The following table gathers 8 crystals that contain barium, together with their density, volume per atom and minimum direct gap as calculated at the r2SCAN level in the unnamed plane-wave code. Unlike the other columns, the mean atomic mass was not calculated but simply follows from the formula of each crystal.

| crystal | density (g/cm³) | mean atomic mass (u) | volume per atom (Å³) | minimum direct gap (eV) |
|---|---|---|---|---|
| BaW2S6 (C2/m) | 5.1 | 77.5 | 25.270 | 1.098 |
| BaZnAsF (P4/nmm) | 5.7 | 74.2 | 21.428 | 0.588 |
| Ba2PdO3 (Immm) | 6.8 | 71.5 | 17.505 | 0.809 |
| BaO2 (Pnma) | 5.6 | 56.4 | 16.660 | 4.069 |
| BaSrPb2O6 (Imm2) | 8.0 | 73.5 | 15.325 | 0.490 |
| BaZnF4 (Cmc2_1) | 5.2 | 46.5 | 14.816 | 5.438 |
| BaNb2Al2Pb3O12 (I4mm) | 8.0 | 59.5 | 12.397 | 1.426 |
| BaCaTi2O6 (P4mm) | 5.0 | 36.9 | 12.212 | 2.771 |

The minimum direct gap is largest for BaZnF4, at 5.438 eV, and smallest for BaSrPb2O6, at 0.490 eV. If you plot the minimum direct gap against the mean atomic mass, most points follow a falling trend, so a higher mean atomic mass usually means a smaller minimum direct gap. Contrary to this tendency, BaW2S6 has a higher mean atomic mass than BaSrPb2O6 (77.5 u against 73.5 u), while its minimum direct gap is larger (1.098 eV against 0.490 eV).